Crystals of space group P4/mbm that contain nickel: net spin moment per atom, formation energy and lattice parameter a

For 11 crystals of space group P4/mbm that contain nickel we compute the net spin moment per atom, formation energy and lattice parameter a with PBE+U, using VASP, and collect the results in the table below.

| crystal | net moment per atom (μB) | formation energy (eV/atom) | a (Å) |
|---|---|---|---|
| RbNa2NiF5 | 0.222 | -2.563 | 6.779 |
| Gd2NiIr5C2 | 1.379 | -0.005 | 9.320 |
| Eu2TlNi2 | 2.806 | -0.128 | 7.412 |
| Rb3NiF5 | 0.222 | -2.597 | 7.509 |
| Cs2RbNiF5 | 0.222 | -2.576 | 7.859 |
| K3NiF5 | 0.222 | -2.613 | 7.138 |
| Cs3NiF5 | 0.222 | -2.602 | 7.960 |
| Eu2Ni5C3 | 1.393 | -0.113 | 8.286 |
| GdNi9Pb2 | 0.000 | -0.055 | 8.286 |
| GdNi9Sn2 | 0.566 | -0.232 | 8.201 |
| GdIn2Ni9 | 0.436 | -0.209 | 8.233 |

On the whole, the lattice parameter a grows with the formation energy, although the trend admits exceptions. RbNa2NiF5 and Cs3NiF5 depart from the trend. With a formation energy of -2.563 eV/atom, RbNa2NiF5 exceeds Cs3NiF5 (-2.602 eV/atom), yet the lattice parameter a of RbNa2NiF5, 6.779 Å, is smaller than that of Cs3NiF5, 7.960 Å. Eu2TlNi2 and Cs2RbNiF5 form a further exception. Eu2TlNi2 has the higher formation energy (-0.128 eV/atom against -2.576 eV/atom), but its lattice parameter a of 7.412 Å is smaller than the 7.859 Å of Cs2RbNiF5.